Calculated values of the formation energy, Young's modulus and bulk modulus follow for 14 crystals that contain arsenic. The method is PET-OMAD-S+D3(BJ), and the program is UPET.

```
crystal         structure  formation energy (eV/atom)  Young's modulus (GPa)  bulk modulus (GPa)
In2SbAs             P-4m2                      −0.041                  58.79               52.53
In6Sb2AsP3           P31m                      −0.056                  60.24               57.83
In6SbAs3P2           P31m                      −0.104                  65.18               59.44
AlGa2As2N           I-4m2                      −0.198                 111.02               94.76
In6SbAs4P              Pm                      −0.094                  62.88               57.16
Al2In4B2Sb3As5         P1                       0.089                  72.84               65.11
AlGa7As5P3             Cm                      −0.314                 101.48               75.05
Al8Sb6AsP            Amm2                      −0.110                  76.46               60.04
Al5AsP4               R3m                      −0.477                 105.63               84.13
AlIn4As5              R3m                      −0.158                  69.54               61.69
ZnSiAsP               P-4                      −0.197                 120.03               86.11
GaBAsN              P-6m2                       0.184                  91.54               80.85
Mg4AsBr3Cl2         P-62m                      −1.398                  27.40               35.45
Al3AsPN              P3m1                      −0.477                  99.09               97.81
```

- In most cases, a crystal whose bulk modulus is higher also has a higher Young's modulus.
- An exception: Al3AsPN, with a higher bulk modulus than Al5AsP4 (97.81 GPa against 84.13 GPa), has a Young's modulus of 99.09 GPa, which is lower than the 105.63 GPa of Al5AsP4.
- In the table, ZnSiAsP has the highest Young's modulus, at 120.03 GPa, and Mg4AsBr3Cl2 has the lowest Young's modulus, at 27.40 GPa.
- Mean Young's modulus: 101.35 GPa for the 3 crystals that contain gallium, 74.37 GPa for the rest.